For 9 crystals of space group R3m, the effective electron mass and effective hole mass were calculated with PBEsol using Quantum ESPRESSO 7.5, and the results are given below.

```
crystal,electron mass (mₑ),hole mass (mₑ)
ScAl2B2N5,2.04,0.8
NaLiNb2O6,0.76,1.6
RbLiTaNbO6,0.72,1.6
LiInH2F2,0.51,0.8
YSc2Ga2N5,0.41,0.7
Ga3BP4,0.25,0.2
ScZn3InO6,0.22,1.4
Al2GaInN4,0.18,0.5
AlGa2In2P5,0.11,0.2
```

At the upper end of the range of effective electron mass lies ScAl2B2N5 with 2.04 mₑ. At the lower end lies AlGa2In2P5 with 0.11 mₑ. A tendency is seen for the effective electron mass to be larger where the effective hole mass is larger. An exception to this tendency is RbLiTaNbO6: its effective hole mass is larger than that of ScAl2B2N5 (1.6 mₑ against 0.8 mₑ), yet its effective electron mass is smaller (0.72 mₑ against 2.04 mₑ). A further exception is found for ScZn3InO6 and YSc2Ga2N5: the effective hole mass of ScZn3InO6 is larger (1.4 mₑ against 0.7 mₑ), yet its effective electron mass is smaller (0.22 mₑ against 0.41 mₑ). The average effective electron mass differs between the 4 crystals that contain gallium (0.24 mₑ) and the rest of the table (0.85 mₑ).